We consider 7 point defects in crystals that contain sulfur. Their defect formation energy and gap between filled and empty levels, given in the table, are results of r2SCAN calculations carried out in VASP.

```
crystal     crystal structure                                             defect  defect formation energy (eV)  gap between filled and empty levels (eV)
Ga2HgS4                   I-4                   S interstitial, cell of 36 atoms                         1.742                                     1.328
Cd2SeS                  P-4m2                 S-on-Se antisite, cell of 32 atoms                        -0.102                                     1.240
Tl3SbS3                   R3m                       Tl vacancy, cell of 27 atoms                         1.801                                     0.000
MgZn5Te3S3                 Pm  Zn-on-Te antisite (site 1 of 3), cell of 24 atoms                         3.437                                     0.000
Cu2AgAsS4               I-42m                 S-on-As antisite, cell of 40 atoms                         2.274                                     0.067
Na6AsPS8                  P-4         Na vacancy (site 3 of 4), cell of 31 atoms                         3.309                                     0.000
RuGeS                  Pmn2_1                       Ge vacancy, cell of 23 atoms                         3.170                                     0.026
```

In most cases, the crystals whose defect formation energy is higher are those whose gap between filled and empty levels is smaller. One exception is the Ge vacancy in RuGeS. Its defect formation energy of 3.170 eV exceeds the 1.801 eV of the Tl vacancy in Tl3SbS3, while its gap between filled and empty levels, at 0.026 eV, is larger than that of the Tl vacancy in Tl3SbS3, at 0.000 eV. All defects considered here are neutral. Their energies are given for atoms exchanged with the pure elements.